Calculated net spin moment per atom and mean nearest-neighbour distance for sheets that contain tungsten

The table below lists 6 sheets that contain tungsten with their net spin moment per atom and mean nearest-neighbour distance, all calculated with PBEsol in the unnamed plane-wave code.

| crystal | net moment per atom (μB) | mean nearest-neighbour distance (Å) |
|---|---|---|
| ReW2MoSeS7 | 0.06 | 2.398 |
| VW2Se3S3 | 0.06 | 2.404 |
| ReW2MoSe4S4 | 0.06 | 2.426 |
| VWSe4 | 0.10 | 2.485 |
| ReW2MoSe8 | 0.07 | 2.513 |
| VWTe4 | 0.08 | 2.670 |

There is a general tendency for the mean nearest-neighbour distance to be larger in crystals whose net spin moment per atom is larger. Not every pair follows this. Although VWSe4 has a larger net spin moment per atom than ReW2MoSe8 (0.10 μB against 0.07 μB), its mean nearest-neighbour distance is smaller (2.485 Å against 2.513 Å). Among these crystals, VWTe4 has the largest mean nearest-neighbour distance, at 2.670 Å, and ReW2MoSeS7 the smallest mean nearest-neighbour distance, at 2.398 Å.